The following table holds calculated values. It gives the density and formation energy for 8 crystals that contain niobium. The calculations used LDA in VASP. The mean atomic mass is fixed by the composition. It was not calculated.

| crystal | structure | density (g/cm³) | mean atomic mass (u) | formation energy (eV/atom) |
|---|---|---|---|---|
| Nb3AlCuMo3 | Pmm2 | 8.92 | 82.14 | -0.04 |
| Nb3Co3Si2Ge | P-6 | 8.24 | 64.92 | -0.65 |
| TiNbN2 | P2/m | 7.19 | 42.20 | -1.82 |
| TaNb5P6 | Cm | 7.49 | 69.28 | -1.10 |
| TaNbSi2 | Pmmm | 9.01 | 82.51 | -0.33 |
| TaNbCrC3 | P3m1 | 10.05 | 60.31 | -0.35 |
| NbCo | WC type | 9.21 | 75.92 | 0.16 |
| Sr2NbPbO6 | Fm-3m | 6.42 | 57.13 | -2.60 |

Crystals with a higher formation energy mostly have a higher density as well. Nb3AlCuMo3 and TaNbCrC3 go against this tendency. The formation energy of Nb3AlCuMo3 is higher, at -0.04 eV/atom against -0.35 eV/atom. Yet its density is lower, at 8.92 g/cm³ against 10.05 g/cm³. NbCo has the highest formation energy in the table, at 0.16 eV/atom. Sr2NbPbO6 has the lowest, at -2.60 eV/atom. Volumes from LDA tend to be slightly smaller than measured ones. As a result, the densities come out slightly too high.